Calculated volume per atom, formation energy, band gap and density of crystals of four elements

I calculated the volume per atom, formation energy, band gap and density of 16 crystals of four elements with RPBE, running VASP 6.6.1, and set out the values in the table below.

| crystal | structure | volume per atom (Å³) | formation energy (eV/atom) | band gap (eV) | density (g/cm³) |
|---|---|---|---|---|---|
| WMo2TeO12 | P4 | 14.0 | -1.5282 | 0.5 | 5.15 |
| Ti2FeRuO6 | R3 | 10.8 | -1.9013 | 0.0 | 5.36 |
| Nb2Si2CN | P4mm | 11.8 | -0.1895 | 0.0 | 6.27 |
| ZrHfGe2O8 | I-4m2 | 12.4 | -2.3584 | 3.8 | 6.08 |
| Cs2TaBiS6 | Fm-3m | 29.8 | -0.5484 | 0.0 | 4.72 |
| AlBSbP | P3m1 | 20.2 | -0.0796 | 0.7 | 3.92 |
| CsPbIF2 | Pmmm | 34.3 | -2.0013 | 3.0 | 4.88 |
| ZrHfPb2O6 | P4/mmm | 14.8 | -2.3522 | 2.4 | 8.73 |
| VGaSi2O8 | I-4m2 | 9.9 | -1.9786 | 1.2 | 4.26 |
| SrMgTi2O6 | Fm-3m | 12.1 | -2.6333 | 1.9 | 4.17 |
| Ni2PdIrSi4 | Pm | 13.8 | -0.5232 | 0.0 | 7.92 |
| Nb2W2CN | P4mm | 13.0 | -0.4863 | 0.0 | 12.31 |
| SrCaTi2O6 | Fm-3m | 12.3 | -2.9213 | 1.8 | 4.30 |
| Ni2PdPtSi4 | Pm | 14.0 | -0.4960 | 0.0 | 7.85 |
| LaLuAl2O6 | R32 | 10.9 | -3.0807 | 4.9 | 7.06 |
| Cs2TaVS6 | Fm-3m | 23.8 | -0.6627 | 0.0 | 4.82 |

A higher formation energy goes, in most cases, with a smaller band gap. A counterexample: AlBSbP (formation energy -0.0796 eV/atom, band gap 0.7 eV) and Ti2FeRuO6 (formation energy -1.9013 eV/atom, band gap 0.0 eV). The formation energy of AlBSbP is higher, yet its band gap is larger. Among the crystals that contain oxygen, of which there are 8, the band gap averages 2.1 eV, while among the rest it averages 0.5 eV.